Calculated values of electron affinity and surface energy are given below for 14 films with (010) faces. All were obtained with PBE using the unnamed plane-wave code.

```
crystal	crystal structure	film	electron affinity (eV)	surface energy (J/m²)
ScAl3Ga2N6(010)	C2/m	13.4 Å	4.46	2.6
ZrO2(010)	P2_1/c	13.1 Å	1.65	2.2
PtSi2SnC2(010)	Imm2	9.7 Å	4.81	1.3
YGaIn2N4(010)	Cm	7.1 Å	3.60	1.1
Li2VO3(010)	Cc	8.5 Å	4.53	0.8
Al2Ga2AsP3(010)	Cm	5.9 Å	4.98	0.8
GaIn5As6(010)	Cm	19.5 Å	4.52	0.5
TaVO5(010)	P2_1/m	3.7 Å	5.00	0.4
In4As2PN(010)	Cm	4.1 Å	3.76	0.4
BaAu2PbO4(010)	C2/m	7.6 Å	4.61	0.3
In2Te2S(010)	Cm	6.4 Å	4.07	0.3
Cs6InAs3(010)	P2_1/m	9.7 Å	1.79	0.2
TiVO4(010)	Cmmm	6.6 Å	5.17	0.2
CoAuSe2C2(010)	Pc	5.6 Å	4.41	0.1
```

No systematic connection is found between the electron affinity and the surface energy of the crystals listed. The highest surface energy in the table is found for ScAl3Ga2N6(010) (2.6 J/m²), the lowest for CoAuSe2C2(010) (0.1 J/m²).